**Computed lattice parameter a and density of crystals of space group P6_3/mmc that contain gold**

For 6 crystals of space group P6_3/mmc that contain gold we calculated the lattice parameter a and density with PBE in CP2K 2026.2, and the results are gathered in the table below. Unlike the other columns, the mean atomic mass comes straight from the formula rather than from the calculations.

```
crystal,mean atomic mass (u),a (Å),density (g/cm³)
AuCl,116.21,4.3093,6.375
CaAuAs,103.99,4.4504,7.462
InAuO2,85.95,3.3889,9.164
GaAuO2,74.67,3.0564,9.814
Al3Au,69.48,4.5936,6.371
AlAuO2,63.99,2.9298,9.241
```

The lattice parameter a ranges from 2.9298 Å for AlAuO2 up to 4.5936 Å for Al3Au. There is a general tendency for the density to be lower in crystals whose lattice parameter a is larger, with some exceptions. The tendency does not hold for CaAuAs and AuCl. Although the lattice parameter a of CaAuAs is larger (4.4504 Å against 4.3093 Å), its density is higher than that of AuCl (7.462 g/cm³ against 6.375 g/cm³). The 3 crystals that contain oxygen have a mean lattice parameter a of 3.1250 Å, while the others average 4.4511 Å.